Calculations with PBE+D3(BJ) in Quantum ESPRESSO supply the band gap and volume per atom of the 15 crystals of two elements gathered in the following table.

```
crystal     structure  band gap (eV)  volume per atom (Å³)
AuCl         I4_1/amd          1.511                 24.68
NaI              Cmmm          2.473                 33.10
SnO            Pmn2_1          1.274                 18.50
Al2O3            Pbcn          5.496                  8.44
CdS          wurtzite          1.157                 25.19
Sb2O3          P2_1/c          2.549                 17.28
HgO         rock salt          0.000                 14.61
SbBr3            C2/m          2.186                 34.01
Al2Au    antifluorite          0.000                 17.93
BaSe        rock salt          1.919                 35.80
InSe        NiAs type          0.000                 24.96
GaN            P6_3mc          1.291                 11.05
AlCl3            C2/m          5.113                 22.30
SrS         rock salt          2.447                 26.77
HgS         NiAs type          0.000                 21.16
```

Of the crystals listed, BaSe has the largest volume per atom, 35.80 Å³, and Al2O3 the smallest, 8.44 Å³. Across these crystals, the band gap does not follow the volume per atom in any evident way. For the 4 crystals that contain oxygen, the volume per atom averages 14.71 Å³, whereas the other crystals average 25.18 Å³.